Lattice parameters a of crystals of space group R-3c

The values below are calculated, not measured. They give the lattice parameters a of 11 crystals of space group R-3c, from PBEsol runs in the unnamed plane-wave code. The mean atomic mass needs no calculation. The formula fixes it.

| crystal | mean atomic mass (u) | a (Å) |
|---|---|---|
| LaWN3 | 72.95 | 5.633 |
| TaAgO3 | 67.36 | 5.477 |
| TiHgO3 | 59.29 | 5.363 |
| LaGaO3 | 51.33 | 5.523 |
| LaCoO3 | 49.17 | 5.404 |
| LaNiO3 | 49.12 | 5.409 |
| LaMnO3 | 48.37 | 5.504 |
| LaAlO3 | 42.78 | 5.353 |
| CdCO3 | 34.48 | 4.942 |
| LiNbO3 | 29.57 | 5.182 |
| AlH3 | 7.50 | 4.344 |

The table shows a trend. When the mean atomic mass is higher, the lattice parameter a is mostly larger too. Compare TiHgO3 and LaMnO3: mean atomic mass 59.29 u and 48.37 u, lattice parameter a 5.363 Å and 5.504 Å. Here the crystal with the higher mean atomic mass has the smaller lattice parameter a, against the trend. LaWN3 has the largest lattice parameter a in the table, 5.633 Å. AlH3 has the smallest, 4.344 Å. Group the crystals that contain lanthanum. There are 6 of them, with a mean lattice parameter a of 5.471 Å. The others average 5.062 Å.